**Crystals of two elements: volume per atom and density**

The table below lists the volume per atom and density of 13 crystals of two elements, all calculated with N12 in VASP 6.6.1.

```
crystal    structure  volume per atom (Å³)  density (g/cm³)
TiSi            Pnma                14.402              4.4
GaN        rock salt                 9.221              7.5
GaSb     zinc blende                28.609              5.6
VSe2          rutile                19.198              6.0
Ta2Mo3        I4/mmm                16.207             13.3
Ti6C5           C2/m                10.615              4.9
AlN        NiAs type                 8.190              4.2
FeSi           P2_13                10.877              6.4
PtN2            Pa-3                 9.152             13.5
VO2           rutile                 9.552              4.8
Ga3Ru       P4_2/mnm                17.223              7.5
SiO2          C222_1                16.027              2.1
GeSb            Pmna                22.889              7.1
```

GaSb shows the largest volume per atom in this set, 28.609 Å³, and AlN the smallest, 8.190 Å³. Knowing the density of a crystal here does not tell you much about its volume per atom, since the two are not related in any obvious way. To get the density, we divide the mean atomic mass by the volume per atom. If the mass is given in u and the volume in Å³, a factor of 1.6605 converts the result to g/cm³.